Calculated mean nearest-neighbour distance and Young's modulus of crystals of space group P2_1/c

The mean nearest-neighbour distance and Young's modulus shown below were not measured but calculated, with PET-OMAD-S in UPET, for 13 crystals of space group P2_1/c.

```
crystal,mean nearest-neighbour distance (Å),Young's modulus (GPa)
SrMgTe4,2.895,31.0
CaMgTe4,2.860,35.2
LiScTe4,2.821,42.8
PdSeS,2.275,49.6
ZrS2,2.534,89.7
HfSe2,2.657,96.1
MgBeS4,2.197,122.3
Pd2SiGe,2.454,136.8
Pt5S4,2.340,158.2
Ca2ZnWO6,2.015,161.7
ZrSnO4,2.068,241.7
OsP4,2.217,251.2
FeAsS,2.226,267.2
```

In most cases, the crystal with the higher Young's modulus of a pair is also the one whose mean nearest-neighbour distance is smaller, so one property tends to fall as the other rises. Not every pair follows the trend, however. FeAsS has a higher Young's modulus than Ca2ZnWO6, with 267.2 GPa compared with 161.7 GPa, but its mean nearest-neighbour distance of 2.226 Å is larger than the 2.015 Å of Ca2ZnWO6.

A second exception comes from HfSe2 and PdSeS. Of the two, HfSe2 has the higher Young's modulus, 96.1 GPa against 49.6 GPa, yet its mean nearest-neighbour distance of 2.657 Å is larger than the 2.275 Å of PdSeS. Of all the crystals listed, FeAsS has the highest Young's modulus (267.2 GPa) and SrMgTe4 the lowest (31.0 GPa).